# Computed density and volume per atom for crystals of space group Pmmm

The table below lists the density and volume per atom of 10 crystals of space group Pmmm, as calculated with CHGNet 0.3.0 in the chgnet package. The mean atomic mass listed in the table is not a result of the calculations but follows directly from the chemical formula.

| crystal | density (g/cm³) | mean atomic mass (u) | volume per atom (Å³) |
|---|---|---|---|
| Hf3WO8 | 10.703 | 71 | 11.0 |
| HfTi2TaO8 | 6.939 | 49 | 11.6 |
| Fe2Co3Ni2Pt | 10.725 | 75 | 11.6 |
| Co2NiIr | 13.050 | 92 | 11.7 |
| TaNbO4 | 7.691 | 56 | 12.2 |
| SrCaZrMnO6 | 4.770 | 37 | 12.9 |
| SrCaZrVO6 | 4.628 | 37 | 13.1 |
| SrCaZrPtO6 | 6.214 | 51 | 13.6 |
| BaSrZrTiO6 | 5.507 | 46 | 13.9 |
| Rb3NaH4 | 2.502 | 35 | 23.5 |

Among all entries, the volume per atom is largest for Rb3NaH4, with 23.5 Å³, and smallest for Hf3WO8, with 11.0 Å³. The table shows a tendency for the volume per atom to decrease as the density increases, though not without exceptions. Co2NiIr and Hf3WO8 form an exception: the higher density belongs to Co2NiIr (13.050 g/cm³, compared with 10.703 g/cm³), whereas its volume per atom (11.7 Å³) is larger than that of Hf3WO8 (11.0 Å³). The atoms of Co2NiIr occupy more volume than those of Hf3WO8. They are, however, heavier on average (92 u against 71 u), and this accounts for the greater density of Co2NiIr. Another exception concerns SrCaZrPtO6 and SrCaZrMnO6. With a density of 6.214 g/cm³, SrCaZrPtO6 exceeds SrCaZrMnO6 (4.770 g/cm³) in this respect, but its volume per atom (13.6 Å³) is larger than that of SrCaZrMnO6 (12.9 Å³). Its larger volume per atom notwithstanding, SrCaZrPtO6 is denser than SrCaZrMnO6. The explanation lies in the mean atomic mass, which is 51 u for SrCaZrPtO6 and 37 u for SrCaZrMnO6.